The table below has 9 films that contain antimony in it. The columns are ionisation energy and surface energy. None of it is measured. It all comes from PBEsol runs in Quantum ESPRESSO.

| crystal | crystal structure | film | ionisation energy (eV) | surface energy (J/m²) |
|---|---|---|---|---|
| Na2LiSbO4(11-20) | P-6m2 | 3.6 Å | 4.3 | 0.25 |
| InSb(11-20) | wurtzite | 4.6 Å | 5.0 | 0.35 |
| GeSb2Te4(0001) | R-3m | 12.9 Å | 4.3 | 0.39 |
| AlGaInSb3(010) | Imm2 | 4.4 Å | 4.9 | 0.45 |
| Ga2In2SbAs3(010) | Cm | 6.3 Å | 4.9 | 0.52 |
| Al2SbP(11-20) | R3m | 10.3 Å | 5.0 | 0.64 |
| Al5SbAs4(11-20) | R3m | 8.2 Å | 5.2 | 0.72 |
| Al4SbAs2P(11-20) | R3m | 6.1 Å | 5.2 | 0.78 |
| Al3SbAsP(010) | Cm | 6.1 Å | 5.3 | 0.81 |

Which crystal has the highest surface energy? That's Al3SbAsP(010), at 0.81 J/m². The lowest belongs to Na2LiSbO4(11-20), at 0.25 J/m². Put the ionisation energy next to the surface energy. Mostly, when one goes up, so does the other.

Here's an exception. The ionisation energy of InSb(11-20), 5.0 eV, is higher than the 4.9 eV of AlGaInSb3(010). Even so, the surface energy of InSb(11-20) is lower: 0.35 J/m², where AlGaInSb3(010) has 0.45 J/m². Split the table. The 5 crystals that contain aluminium have a mean surface energy of 0.68 J/m². The others have 0.38 J/m².